Elastic constant C11, elastic constant C33 and mean nearest-neighbour distance of crystals of three elements

Table below has 14 crystals of three elements. Columns: elastic constant C11, elastic constant C33 and mean nearest-neighbour distance. All values calculated with PBEsol in the unnamed code.

| crystal | C11 (GPa) | C33 (GPa) | mean nearest-neighbour distance (Å) |
|---|---|---|---|
| Ti3MoN4 (P-6m2) | 530.2 | 828.0 | 2.124 |
| V3MoC2 (P-3m1) | 491.3 | 475.0 | 2.022 |
| ZrVN2 (P-3m1) | 435.6 | 586.0 | 2.136 |
| ZrVC (R3m) | 296.3 | 208.6 | 2.111 |
| GaAgO2 (R-3m) | 245.1 | 438.9 | 2.017 |
| CoCuSn2 (P-3m1) | 161.2 | 192.3 | 2.545 |
| Mg2SnS3 (P-3m1) | 115.8 | 126.5 | 2.659 |
| Ca2PbF6 (P-3m1) | 115.3 | 123.6 | 2.351 |
| ZrSn3S8 (R-3m) | 77.6 | 77.5 | 2.571 |
| MgCdTe2 (P-3m1) | 71.7 | 90.4 | 2.980 |
| NaInS2 (I-42d) | 58.1 | 24.4 | 2.538 |
| CaIn2Te4 (I-4) | 52.1 | 11.8 | 2.843 |
| Lu2GeTe (I-42d) | 41.3 | 55.3 | 2.756 |
| LiNbBr3 (P6_3/mmc) | 33.6 | 53.8 | 2.498 |

Where the elastic constant C33 is higher, the elastic constant C11 is mostly higher as well. Lu2GeTe is an exception with respect to NaInS2. Its elastic constant C33 is higher (55.3 GPa against 24.4 GPa), but its elastic constant C11 is lower (41.3 GPa against 58.1 GPa). Ti3MoN4 has the highest elastic constant C11 in the table, 530.2 GPa. LiNbBr3 has the lowest, 33.6 GPa.